Calculations with rigid-ion Morse in LAMMPS yield the mean nearest-neighbour distance and surface energy of 9 films that contain tin, which the table collects.

| crystal | crystal structure | film | mean nearest-neighbour distance (Å) | surface energy (J/m²) |
|---|---|---|---|---|
| Ba2SnO4(001) | I4/mmm | 13.3 Å | 2.2689 | 0.619 |
| Ba2Sn3O8(110) | C2/m | 17.1 Å | 2.1109 | 1.110 |
| Ca2SnO4(010) | Pbam | 4.8 Å | 2.0994 | 1.522 |
| SnO2(001) | Fd-3m | 9.0 Å | 2.0249 | 1.313 |
| MgSnO3(11-20) | R-3 | 10.5 Å | 1.9927 | 1.933 |
| ZnSnO3(001) | C2/m | 5.9 Å | 1.9545 | 1.066 |
| TiSnO4(100) | I-4m2 | 5.8 Å | 1.8995 | 1.585 |
| GeSnO4(100) | Cmmm | 9.8 Å | 1.8860 | 2.154 |
| SnSiO4(110) | I4_1/amd | 4.6 Å | 1.7021 | 2.096 |

Crystals with a larger mean nearest-neighbour distance tend to have a lower surface energy, though not without exception. Ca2SnO4(010) and ZnSnO3(001) depart from this pattern. The mean nearest-neighbour distance is larger for Ca2SnO4(010) (2.0994 Å) than for ZnSnO3(001) (1.9545 Å), yet the surface energy of Ca2SnO4(010), at 1.522 J/m², is higher than the 1.066 J/m² found for ZnSnO3(001).